Densities of states near the Fermi level for a set of crystals of space group P-3m1

The densities of states near the Fermi level given here for 13 crystals of space group P-3m1 came from r2SCAN calculations run in the unnamed code. The crystal structures had been relaxed with PBEsol before these calculations. No calculation was needed for the mean atomic mass, which followed from the formula.

```
crystal   DOS within 0.2 eV of the Fermi level (states/eV per atom)  mean atomic mass (u)
LaYCo2O6                                                       0.17                  44.2
PtTeSe                                                         0.35                 133.9
Nb2N3                                                          0.37                  45.6
Ta2N3                                                          0.38                  80.8
WMoN2                                                          0.42                  77.0
CrMo3N4                                                        0.44                  49.5
Pd3PtTe4                                                       0.46                 128.1
V2N3                                                           0.46                  28.8
CaSn2Sb2                                                       0.54                 104.2
CoCuSn2                                                        0.59                  90.0
CrMoN2                                                         0.62                  44.0
MnFe2                                                          0.82                  55.5
Co2Rh                                                          0.97                  73.6
```

No clear connection between the density of states near the Fermi level and the mean atomic mass appeared in these data. The density of states near the Fermi level ranged from 0.17 states/eV per atom for LaYCo2O6 to 0.97 states/eV per atom for Co2Rh. The series V2N3 0.46 states/eV per atom, Nb2N3 0.37 states/eV per atom, Ta2N3 0.38 states/eV per atom differed in only one element, taken from successive rows of one group, yet its density of states near the Fermi level followed no single direction.